Listed below are 14 crystals that contain iron with their density, Debye temperature and minimum optical phonon frequency. All values were calculated with EAM, using LAMMPS 22 Jul 2025.

```
crystal             density (g/cm³)  elastic Debye temperature (K)  min. optical phonon at Γ (cm⁻¹)
Fe2CoNi2Pt3 (Pmmm)            14.83                         257.73                            82.43
Fe2Ni2PdPt3 (Pmmm)            14.94                         273.47                            81.95
FeNiPdPt (Pmmm)               13.42                         282.66                           117.48
FeCoNiPt (Pm)                 13.00                         289.79                            51.65
FePd6Pt (Cmcm)                12.92                         297.90                            79.77
Fe3Pd5 (Pm)                   10.60                         316.65                            66.61
Fe2CoNiPd2 (Amm2)              9.65                         329.85                           129.78
FeNi2Pd (Pmm2)                 9.49                         335.26                           113.35
FeNi2Pd (P4/mmm)               9.47                         340.62                           151.22
Fe2CoNi (R-3m)                 8.45                         353.75                            80.67
Fe2Ni5Pt (Pmmm)               11.03                         356.65                           111.58
Fe2Ni8PdPt (Pm)               10.59                         359.11                            65.99
FeCo3 (Cu3Au type)             8.57                         362.47                           201.59
Fe3Co2Ni7 (Pmm2)               8.65                         411.21                           106.53
```

Broadly, as the density rises here, the Debye temperature falls. One exception: Fe2Ni5Pt has a higher density than Fe2CoNiPd2, 11.03 g/cm³ against 9.65 g/cm³, but a higher Debye temperature, 356.65 K against 329.85 K. Fe2Ni8PdPt is another exception. It has the higher density (10.59 g/cm³ against 9.47 g/cm³ for FeNi2Pd (P4/mmm)), yet its Debye temperature is higher, at 359.11 K against 340.62 K. The 7 crystals that contain platinum have a mean density of 12.96 g/cm³. The others average 9.27 g/cm³. At the top of the range in density stands Fe2Ni2PdPt3, with 14.94 g/cm³. At the bottom stands Fe2CoNi, with 8.45 g/cm³.